### Exercise: maximum shift of a host atom, outward shift of the neighbours and defect formation energy for point defects in crystals that contain indium

The table lists the maximum shift of a host atom, outward shift of the neighbours and defect formation energy of 15 point defects in crystals that contain indium. All values were calculated with PBE in Quantum ESPRESSO.

| crystal | crystal structure | defect | max. shift of a host atom (Å) | mean outward shift of neighbours (Å) | defect formation energy (eV) |
|---|---|---|---|---|---|
| AlGaIn2N4 | I-42m | Ga vacancy, cell of 31 atoms | 0.43 | 0.43 | 6.453 |
| Al2InN3 | Cm | Al vacancy (site 2 of 4), cell of 35 atoms | 0.28 | 0.26 | 8.767 |
| GaInO3 | R-3 | Ga vacancy, cell of 39 atoms | 0.32 | 0.22 | 8.966 |
| AlIn3O6 | R3 | In vacancy (site 1 of 3), cell of 39 atoms | 0.39 | 0.18 | 7.801 |
| YSc2InN4 | R3m | Y vacancy, cell of 31 atoms | 0.16 | 0.13 | 7.909 |
| GaInCu2O4 | P-3m1 | In vacancy, cell of 31 atoms | 0.22 | 0.13 | 5.216 |
| Al5GaIn2N8 | P3m1 | N vacancy (site 8 of 8), cell of 47 atoms | 0.31 | 0.10 | 4.372 |
| Sc2Al3In3N8 | Cmm2 | In-on-Sc antisite (site 1 of 2), cell of 32 atoms | 0.07 | 0.07 | 3.350 |
| AlGaIn2O6 | R3 | Ga-on-Al antisite, cell of 40 atoms | 0.07 | 0.06 | 2.856 |
| In3AsN2 | P6_3mc | As-on-In antisite (next to 4 N), cell of 36 atoms | 0.24 | -0.03 | 2.062 |
| Sc2InN3 | P-3m1 | Sc-on-In antisite, cell of 36 atoms | 0.07 | -0.04 | -4.301 |
| Al2GaInO6 | R3 | O vacancy (4-fold site), cell of 39 atoms | 0.53 | -0.05 | 4.332 |
| AlInO3 | R32 | O vacancy (4-fold site), cell of 39 atoms | 0.37 | -0.09 | 3.340 |
| GaInP2 | P-4m2 | Ga vacancy, cell of 31 atoms | 0.16 | -0.12 | 4.320 |
| In2SbAs | P3m1 | In vacancy (next to 1 As and 3 Sb), cell of 35 atoms | 0.52 | -0.48 | 1.964 |

Split the table in two. The 3 crystals that contain scandium have a mean maximum shift of a host atom of 0.10 Å. The rest have 0.32 Å. In this table, knowing the maximum shift of a host atom does not tell us much about the defect formation energy.